**Crystals of space group Pa-3 compared by mean nearest-neighbour distance and density**

Calculations with SevenNet-0 in SevenNet supplied the mean nearest-neighbour distance and density shown for the 13 crystals of space group Pa-3 in this table. Unlike the other columns, the mean atomic mass comes from the formula alone and not from the calculations.

```
crystal	mean nearest-neighbour distance (Å)	mean atomic mass (u)	density (g/cm³)
PdSb2	2.722	116.65	8.2
TaTe2	2.818	145.38	9.0
PbO2	2.231	79.73	9.8
TiO2	1.993	26.62	4.6
MgO2	1.704	18.77	3.2
CuBr	2.478	71.72	5.8
GaSb	2.690	95.74	5.8
RuS2	2.267	55.06	6.1
PtSb2	2.720	146.20	10.3
MgF2	2.041	20.77	3.3
RuO2	2.005	44.36	7.5
CoS2	2.194	41.02	4.9
CoSe2	2.427	72.29	7.2
```

As a rule, though with exceptions, a crystal whose mean atomic mass is higher also has a larger mean nearest-neighbour distance. Among the crystals that break the pattern are PbO2 and CuBr, where a higher mean atomic mass for PbO2 (79.73 u against 71.72 u) goes with a smaller mean nearest-neighbour distance (2.231 Å against 2.478 Å). The mean nearest-neighbour distance ranges from 1.704 Å for MgO2 to 2.818 Å for TaTe2.